## Computed lattice parameter c, minimum optical phonon frequency and volume per atom for a set of crystals of space group P6/mmm that contain hydrogen

The table below lists the lattice parameter c, minimum optical phonon frequency and volume per atom of 6 crystals of space group P6/mmm that contain hydrogen, all calculated with PBEsol in the unnamed plane-wave code.

```
crystal,c (Å),min. optical phonon at Γ (cm⁻¹),volume per atom (Å³)
ThCo2H2,3.63,130.3,10.8
ThV2H2,4.03,142.3,12.3
LaH2F,4.61,52.6,17.1
ThNi2H2,3.49,112.6,11.0
ThCu2H2,3.82,83.4,11.9
ThPd2H2,3.58,57.0,13.2
```

The minimum optical phonon frequency ranges from 52.6 cm⁻¹ for LaH2F up to 142.3 cm⁻¹ for ThV2H2. The volume per atom runs against the minimum optical phonon frequency here. In most pairs of crystals, the one with the higher minimum optical phonon frequency has the smaller volume per atom. Look at ThV2H2 and ThNi2H2 to see that the rule is not strict: ThV2H2 has a higher minimum optical phonon frequency (142.3 cm⁻¹ against 112.6 cm⁻¹), but a larger volume per atom (12.3 Å³ against 11.0 Å³).